Let us work through a set of 11 crystals of space group P4mm. Their maximum atomic spin moment, Fermi velocity and volume per atom were calculated with GPAW at the PBE level and are listed below.

| crystal | max. spin moment of an atom (μB) | mean Fermi velocity (×10⁵ m/s) | volume per atom (Å³) |
|---|---|---|---|
| Co2NiAg | 1.758 | 2.8 | 12.666 |
| FeNi2Pt | 2.794 | 2.9 | 12.515 |
| ZnCrAlFe | 2.603 | 2.4 | 13.398 |
| TaFeNiPt | 2.863 | 3.2 | 14.184 |
| MnZnNiSn | 3.153 | 4.0 | 15.019 |
| MnFe2Co | 2.644 | 2.3 | 11.448 |
| MnCdNiAg | 3.722 | 4.0 | 15.920 |
| TiCoCuPd | 0.423 | 2.5 | 13.394 |
| AlCoAgPt | 1.133 | 2.7 | 14.513 |
| TiFeCoCu | 1.978 | 2.1 | 12.642 |
| FeNiPtW | 2.822 | 3.2 | 13.688 |

Reading down the volume per atom column, MnCdNiAg has the largest value at 15.920 Å³, and MnFe2Co has the smallest at 11.448 Å³. In most rows, the volume per atom is larger when the Fermi velocity is higher. This is a tendency rather than a strict rule. An exception appears with FeNi2Pt and ZnCrAlFe. Although FeNi2Pt has the higher Fermi velocity (2.9 ×10⁵ m/s against 2.4 ×10⁵ m/s), its volume per atom of 12.515 Å³ is smaller than the 13.398 Å³ of ZnCrAlFe. The 6 crystals that contain iron have a mean volume per atom of 12.979 Å³. For the others, the mean is 14.302 Å³.

Calculations like these do not show whether all of these crystals can be made, and some of them exist only on paper.